Table of band gaps for crystals that contain tin

Using VASP 6.6.1 with HSE06, we calculated the band gaps of 15 crystals that contain tin. Here are the numbers. The crystal structures used here had been relaxed beforehand with r2SCAN. The mean atomic mass in the table comes straight from the formula, not from the calculations. One limit to keep in mind: calculations of this kind do not show whether a crystal can be made, and some of these exist only on paper.

```
crystal      structure  band gap (eV)  mean atomic mass (u)
ZrSnO4          P2_1/c           4.40                  45.7
SiGe2SnO8         Pmmn           3.76                  35.0
SrCaSn2O6         Imm2           3.65                  46.1
TiSnPb2O6         P4mm           3.43                  67.7
SiSn3O8           Cmmm           3.23                  42.7
Sn2SO3            R-3m           3.12                  52.9
Si3SnC2           P321           1.51                  37.8
SnBiPS6             R3           1.46                  61.2
Si5GeSn2         P-42m           0.77                  56.3
MgSn2PbTe4        P2/m           0.26                 122.4
HgSnSe            Cmme           0.00                 132.8
GeSn             P-6m2           0.00                  95.7
Si3Sn3P8            Pm           0.00                  49.2
Pd3Sn       Cu3Au type           0.00                 109.5
MgSnBi2            R3m           0.00                 140.2
```

- On average, the band gap is 3.60 eV for the 6 crystals that contain oxygen and 0.44 eV for all others.
- Crystals with a higher mean atomic mass tend to have a smaller band gap, though not in every case.
- For TiSnPb2O6 against Si3Sn3P8 it works the other way: the higher mean atomic mass belongs to TiSnPb2O6 (67.7 u against 49.2 u), but the band gap of TiSnPb2O6 is larger (3.43 eV against 0.00 eV).
- SrCaSn2O6 is another exception: its mean atomic mass is higher than that of Si3SnC2 (46.1 u against 37.8 u), yet its band gap is larger (3.65 eV against 1.51 eV).